This table collects calculated volume per atom and Fermi velocity for 8 crystals that contain tantalum. The method throughout is r2SCAN, and the program is the unnamed code.

| crystal | volume per atom (Å³) | mean Fermi velocity (×10⁵ m/s) |
|---|---|---|
| TaW2 (Fmmm) | 16.46 | 7.68 |
| TaC (zinc blende) | 13.93 | 7.60 |
| TaMoCN (P-6m2) | 12.30 | 5.15 |
| Ta2Mo (I4/mmm) | 17.10 | 4.96 |
| TaRhRu2 (P4/mmm) | 14.47 | 4.85 |
| TaV (CsCl type) | 15.70 | 4.41 |
| TiTaSi (P3m1) | 16.64 | 3.88 |
| TiTaCu2 (Heusler) | 14.52 | 2.13 |

The largest volume per atom in the table belongs to Ta2Mo (17.10 Å³). The smallest volume per atom belongs to TaMoCN (12.30 Å³). In this table the Fermi velocity and the volume per atom show no clear relation to each other.